## Calculated work function and density of states near the Fermi level of films with (001) faces

For 12 films with (001) faces I computed the work function and density of states near the Fermi level with r2SCAN in the unnamed code. The table gives the results. I used structures that had been relaxed beforehand with PBEsol.

| crystal | crystal structure | film | work function (eV) | DOS within 0.2 eV of the Fermi level (states/eV per atom) |
|---|---|---|---|---|
| NiB(001) | Cmcm | 7.4 Å | 5.24 | 0.301 |
| FeCo2Ru(001) | – | 8 Å, Ru at the surface | 4.89 | 0.680 |
| HfTiSi4(001) | C2/m | 12.8 Å | 4.77 | 0.306 |
| FeCo(001) | Imma | 4.0 Å | 4.76 | 0.673 |
| NiSbSe(001) | P2_13 | 12.1 Å | 4.70 | 0.420 |
| WMo2(001) | Fmmm | 19.9 Å | 4.57 | 0.636 |
| ZrNi4As2(001) | P4_2/mnm | 5.6 Å | 4.47 | 0.821 |
| CoRuSi2(001) | P2_1 | 9.1 Å | 4.46 | 0.413 |
| Mg2AgHg3(001) | – | 14 Å, Ag at the surface | 4.07 | 0.374 |
| Ti2CN(001) | Pmmn | 12.0 Å | 3.88 | 0.279 |
| Hf2Cu(001) | I4/mmm | 22.0 Å | 3.86 | 1.040 |
| YNi(001) | Pnma | 5.4 Å | 2.97 | 0.516 |

The highest density of states near the Fermi level I found is that of Hf2Cu(001) (1.040 states/eV per atom). The lowest density of states near the Fermi level is that of Ti2CN(001) (0.279 states/eV per atom). The work function and the density of states near the Fermi level do not appear to be related in any clear way here.